Crystals that contain carbon compared by band gap, formation energy and mean nearest-neighbour distance

Using VASP with r2SCAN+D3(BJ), we computed the band gap, formation energy and mean nearest-neighbour distance of 8 crystals that contain carbon. The table summarizes the results. No calculation is needed for the mean atomic mass, which the formula fixes.

```
crystal	structure	mean atomic mass (u)	band gap (eV)	formation energy (eV/atom)	mean nearest-neighbour distance (Å)
CO2	R-3c	15	7.27	-1.353	1.17
Se2C	rutile	57	2.45	0.680	1.69
Si2GeC3	P3m1	27	1.62	-0.133	1.89
Si2PbC3	P3m1	50	0.59	0.475	1.92
Si2GeC	P3m1	35	0.00	0.333	2.03
SiC	WC type	20	0.00	1.072	2.07
Si5Ge4C3	P3m1	39	0.00	0.744	2.09
Ge3C	P3m1	57	0.00	0.530	2.14
```

Across the table, mean nearest-neighbour distance and band gap mostly move in opposite directions, a larger mean nearest-neighbour distance usually meaning a smaller band gap.